For 18 crystals that contain niobium, the table gives the density of states near the Fermi level and formation energy as calculated with r2SCAN in VASP. Mean atomic masses come from the formulas, not from the calculations.

| crystal | structure | DOS within 0.2 eV of the Fermi level (states/eV per atom) | mean atomic mass (u) | formation energy (eV/atom) |
|---|---|---|---|---|
| Ta2NbRu4W | P4mm | 0.85 | 130.37 | −0.18 |
| Nb8Sn | I4/mmm | 1.08 | 95.77 | −0.05 |
| HfTaNb2N4 | P4mm | 0.39 | 75.16 | −1.35 |
| NbW2CN2 | Pm | 0.32 | 83.44 | −0.50 |
| ZrNbO4 | P-4m2 | 0.65 | 41.35 | −3.18 |
| Zr2NbN3 | P-3m1 | 0.35 | 52.90 | −1.72 |
| Ta3Nb | Cmmm | 1.37 | 158.94 | 0.00 |
| NbAlRhW | P4mm | 0.72 | 101.66 | −0.30 |
| NbPt | R-3m | 0.74 | 143.99 | −0.37 |
| Nb3VN5 | Cm | 0.30 | 44.41 | −1.24 |
| BaNbAl2O6 | I-42m | 0.46 | 38.02 | −2.83 |
| TiNb7 | P2/m | 1.40 | 87.28 | 0.00 |
| TiNbCu6 | Pmm2 | 0.48 | 65.26 | 0.00 |
| ZrNbNi2 | Pm | 1.00 | 75.38 | −0.27 |
| NbAlCo2 | P4/mmm | 0.67 | 59.44 | −0.28 |
| NbWSi4 | Cmmm | 0.24 | 64.85 | −0.37 |
| Nb5S4 | I4/m | 0.50 | 65.86 | −1.03 |
| Ti2TaNbSi4 | Pmm2 | 0.48 | 60.24 | −0.41 |

Formation energy and density of states near the Fermi level mostly rise together: a higher formation energy usually means a higher density of states near the Fermi level. NbWSi4 and ZrNbO4 are an exception. With −0.37 eV/atom against −3.18 eV/atom, NbWSi4 has the higher formation energy, yet its density of states near the Fermi level of 0.24 states/eV per atom is lower than the 0.65 states/eV per atom of ZrNbO4. At 1.40 states/eV per atom, the density of states near the Fermi level of TiNb7 is the highest in the table. At 0.24 states/eV per atom, that of NbWSi4 is the lowest. Crystals that contain nitrogen (4 in the table) average 0.34 states/eV per atom in density of states near the Fermi level, the rest 0.76 states/eV per atom.